**Summary of electron affinity, energy above the bulk and band gap for sheets that contain oxygen**

Below are 7 sheets that contain oxygen. Their electron affinity, energy above the bulk and band gap were calculated using LDA as implemented in SIESTA.

\begin{tabular}{lrrrr}
\hline
crystal & form & electron affinity (eV) & energy above the bulk (J/m²) & band gap (eV) \\
\hline
AgBiCl2O & single layer & 3.86 & 1.2 & 0.5 \\
PbSeO3 & 2 layers & 3.03 & 1.1 & 3.0 \\
Bi2S2O & 2 layers & 4.75 & 0.6 & 0.6 \\
LiHO & 4 layers & 0.78 & 0.6 & 4.2 \\
SnPb2O3 & 2 layers & 2.93 & 0.4 & 1.1 \\
HfSnO3 & 2 layers & 2.69 & 0.3 & 2.3 \\
YIO & single layer & 2.99 & 0.2 & 3.4 \\
\hline
\end{tabular}

On the whole, the band gap is smaller where the electron affinity is larger. Compare PbSeO3 and SnPb2O3: 3.03 eV against 2.93 eV for the electron affinity, but 3.0 eV against 1.1 eV for the band gap, so the band gap of PbSeO3 is larger despite its larger electron affinity. Bi2S2O has the largest electron affinity in the table (4.75 eV), and LiHO the smallest electron affinity (0.78 eV).